The table lists the volume per atom and density of 11 crystals with the half-Heusler structure, calculated with MACE-MPA-0+D3(BJ) in MACE. The mean atomic mass needs no calculation beyond the formula itself.

| crystal | volume per atom (Å³) | mean atomic mass (u) | density (g/cm³) |
|---|---|---|---|
| TiNiSi | 13.9 | 44.9 | 5.363 |
| TiNiGe | 14.6 | 59.7 | 6.794 |
| TiCoAs | 14.6 | 60.6 | 6.887 |
| HfNiGe | 16.3 | 103.3 | 10.528 |
| ZrNiGe | 16.6 | 74.2 | 7.420 |
| TiNiSn | 16.9 | 75.1 | 7.357 |
| ZrPdSn | 21.0 | 105.5 | 8.319 |
| ZrPtSn | 21.3 | 135.0 | 10.522 |
| YNiBi | 22.2 | 118.9 | 8.902 |
| ScAuSn | 22.3 | 120.2 | 8.947 |
| YPtBi | 24.6 | 164.3 | 11.112 |

The largest volume per atom belongs to YPtBi (24.6 Å³) and the smallest to TiNiSi (13.9 Å³). The volume per atom and the mean atomic mass tend to rise together. Compare ZrNiGe with HfNiGe: the volume per atom is 16.6 Å³ and 16.3 Å³ respectively, so ZrNiGe has the larger volume per atom, yet its mean atomic mass is lower (74.2 u against 103.3 u). Averaged over the 4 crystals that contain titanium, the volume per atom is 15.0 Å³, against 20.6 Å³ for the rest. No monotonic trend in the volume per atom appears down the group in TiNiGe 14.6 Å³, ZrNiGe 16.6 Å³, HfNiGe 16.3 Å³.